# Crystals that contain phosphorus, mean nearest-neighbour distance, formation energy and density

I calculated the mean nearest-neighbour distance, formation energy and density of 9 crystals that contain phosphorus with WC, using ABINIT 10.8.3, and collected the results in the table below.

```
crystal	mean nearest-neighbour distance (Å)	formation energy (eV/atom)	density (g/cm³)
TaP (I4_1md)	2.516	-1.0134	11.3
TaP (WC type)	2.523	-1.0096	11.3
TaP (rock salt)	2.512	-0.4821	11.1
NbP (I4_1md)	2.524	-1.0944	6.6
NbP (WC type)	2.529	-1.0850	6.6
NbP (P6_3/mmc)	2.435	-0.5891	5.4
NbP (zinc blende)	2.398	-0.0409	4.8
AlGa2As2P (P3m1)	2.407	-0.4012	4.4
AlSbP2 (P3m1)	2.431	-0.0414	3.5
```

The mean density comes to 11.2 g/cm³ over the 3 crystals that contain tantalum, and to 5.2 g/cm³ over all others. Most crystals with a higher density also come out with a larger mean nearest-neighbour distance. Against this tendency, the mean nearest-neighbour distance of TaP (I4_1md) (2.516 Å) is smaller than that of NbP (WC type) (2.529 Å), although TaP (I4_1md) has a higher density (11.3 g/cm³ against 6.6 g/cm³).